Runs in the unnamed code with r2SCAN gave the elastic constant C44 and Poisson's ratio of the 14 crystals of space group P4/mmm that contain tungsten listed in the table.

| crystal | C44 (GPa) | Poisson's ratio |
|---|---|---|
| Al5CuWMo | 118.1 | 0.2144 |
| WMoSi2Ge2 | 190.4 | 0.1624 |
| TiAlW2 | 79.3 | 0.2968 |
| NbWSi4 | 213.2 | 0.1681 |
| Ta2PtW | 107.6 | 0.3479 |
| Al5CuRuW | 117.4 | 0.2340 |
| TiAl6W | 113.8 | 0.1921 |
| W2SiC | 46.9 | 0.3459 |
| AlIr2W | 205.8 | 0.2496 |
| NiW | 164.7 | 0.3315 |
| TaWGe4 | 172.9 | 0.1799 |
| TaW2Mo | 110.0 | 0.3057 |
| TaAl5CuW | 113.4 | 0.2356 |
| TaWSi2Ge2 | 191.1 | 0.1737 |

The elastic constant C44 was highest for NbWSi4 (213.2 GPa) and lowest for W2SiC (46.9 GPa). A higher Poisson's ratio tended to go with a lower elastic constant C44 in this table. One case ran the other way: AlIr2W, with the higher Poisson's ratio (0.2496 against 0.1921 for TiAl6W), had an elastic constant C44 of 205.8 GPa, higher than the 113.8 GPa of TiAl6W. NiW and TaAl5CuW also went against the trend. NiW had the higher Poisson's ratio of the two (0.3315 against 0.2356), but its elastic constant C44 was higher, at 164.7 GPa against 113.4 GPa for TaAl5CuW. Mean elastic constant C44: 184.8 GPa for the 3 crystals that contain germanium, 126.4 GPa for the others.

Whether every one of these crystals can actually be made was not settled by the calculations, and some are known only on paper.